The minimum direct gap, density and formation energy of crystals that contain magnesium

The 10 crystals that contain magnesium in the table below are compared by their minimum direct gap, density and formation energy. Every entry is a calculated value, obtained with HSE06 as implemented in the unnamed code.

| crystal | minimum direct gap (eV) | density (g/cm³) | formation energy (eV/atom) |
|---|---|---|---|
| MgZnS2 (P3m1) | 3.62 | 2.99 | −1.262 |
| Mg2ZnCd2S5 (Imm2) | 3.06 | 3.57 | −1.129 |
| Mg2ZnCdSe4 (I-42m) | 2.64 | 4.31 | −1.111 |
| MgCdS2 (P4/mmm) | 2.50 | 4.37 | −1.095 |
| Mg2C (antifluorite) | 2.34 | 2.54 | 0.213 |
| BaMg2As2 (P-3m1) | 2.18 | 4.13 | −1.105 |
| MgHgS2 (Cm) | 2.04 | 4.95 | −0.907 |
| MgCd4Te5 (R3m) | 1.72 | 5.27 | −0.688 |
| Sr2MgSb2 (Cmc2_1) | 1.67 | 4.30 | −1.070 |
| MgCdPb2N4 (I-4) | 0.26 | 7.96 | 0.450 |

Broadly speaking, formation energy and minimum direct gap move in opposite directions in this table. The trend fails for Mg2C against Sr2MgSb2: Mg2C leads in formation energy (0.213 eV/atom against −1.070 eV/atom), but its minimum direct gap is larger (2.34 eV against 1.67 eV). For the 3 members of the table that contain zinc, the mean minimum direct gap comes to 3.11 eV. The other crystals reach a mean of 1.82 eV.